Computed defect formation energy, maximum shift of a host atom and outward shift of the neighbours across point defects in crystals that contain gold

Calculations with PET-OMat-S in UPET gave the defect formation energy, maximum shift of a host atom and outward shift of the neighbours shown here. The set covers 8 point defects in crystals that contain gold.

\begin{tabular}{lrrrrr}
\hline
crystal & crystal structure & defect & defect formation energy (eV) & max. shift of a host atom (Å) & mean outward shift of neighbours (Å) \\
\hline
Ag2AuSn & P4/mmm & Sn-on-Au antisite, cell of 32 atoms & 0.589 & 0.097 & 0.06 \\
In4AuPt & R-3m & Au-on-Pt antisite, cell of 24 atoms & 0.692 & 0.058 & 0.06 \\
Ba3Zn2Au2P4 & P-3m1 & P-on-Au antisite, cell of 33 atoms & 0.920 & 0.083 & 0.05 \\
LaAu2Si2 & I4/mmm & Si-on-Au antisite, cell of 25 atoms & 1.329 & 0.062 & -0.01 \\
LaAl3Au & I4mm & La vacancy, cell of 24 atoms & 3.828 & 0.084 & -0.01 \\
Au5Sb & R32 & Sb vacancy, cell of 23 atoms & 0.618 & 0.124 & -0.10 \\
Al2Au & antifluorite & Au vacancy, cell of 23 atoms & 2.706 & 0.114 & -0.11 \\
AuSb2 & Pa-3 & Au vacancy, cell of 23 atoms & 1.173 & 0.223 & -0.19 \\
\hline
\end{tabular}

A larger maximum shift of a host atom usually goes with a smaller outward shift of the neighbours in this table. The trend fails for the Sn-on-Au antisite in Ag2AuSn against the Si-on-Au antisite in LaAu2Si2. Maximum shift of a host atom: 0.097 Å and 0.062 Å. Outward shift of the neighbours: 0.06 Å and −0.01 Å. The outward shift of the neighbours of the Sn-on-Au antisite in Ag2AuSn is larger despite the larger maximum shift of a host atom. The maximum shift of a host atom is largest for the Au vacancy in AuSb2 and smallest for the Au-on-Pt antisite in In4AuPt. The two values are 0.223 Å and 0.058 Å.

The defects are neutral. Their energies are for atoms exchanged with the pure elements.